### Calculated band gap, effective electron mass and effective hole mass of crystals of space group P4/mmm

For 9 crystals of space group P4/mmm I have computed the band gap, effective electron mass and effective hole mass with PBEsol, using FLEUR MaX-R8.1. The results are collected in the table below. The atomic positions and cell shapes are those obtained by an earlier relaxation with r2SCAN. Note that only the mean atomic mass is not calculated here: it is determined by the formula. The band gaps reported here come from PBEsol, which usually underestimates them compared with measurement.

| crystal | band gap (eV) | electron mass (mₑ) | mean atomic mass (u) | hole mass (mₑ) |
|---|---|---|---|---|
| LaScAl2O6 | 2.0 | 0.70 | 33.4 | 0.8 |
| SrMgO2 | 1.8 | 0.27 | 36.0 | 1.1 |
| BaZrAl2O6 | 1.7 | 0.60 | 37.9 | 1.9 |
| CsPbBrCl2 | 1.6 | 0.21 | 98.2 | 0.2 |
| BaYSe2F | 1.5 | 0.32 | 80.6 | 0.4 |
| CaMgSe2 | 1.3 | 0.28 | 55.6 | 0.3 |
| NaAgCl2 | 1.2 | 0.30 | 50.4 | 0.7 |
| SrMgSe2 | 0.8 | 0.11 | 67.5 | 0.3 |
| BaTiSO2 | 0.6 | 0.36 | 49.9 | 0.6 |

A larger effective hole mass goes, in most cases, with a lower mean atomic mass. I note an exception in BaZrAl2O6 and LaScAl2O6. Although BaZrAl2O6 has a larger effective hole mass (1.9 mₑ) than LaScAl2O6 (0.8 mₑ), its mean atomic mass of 37.9 u is higher than the 33.4 u found for LaScAl2O6. Among the crystals that contain oxygen, of which there are 4, the effective hole mass averages 1.1 mₑ, while among the rest it averages 0.4 mₑ. The effective hole mass ranges from 0.2 mₑ for CsPbBrCl2 to 1.9 mₑ for BaZrAl2O6.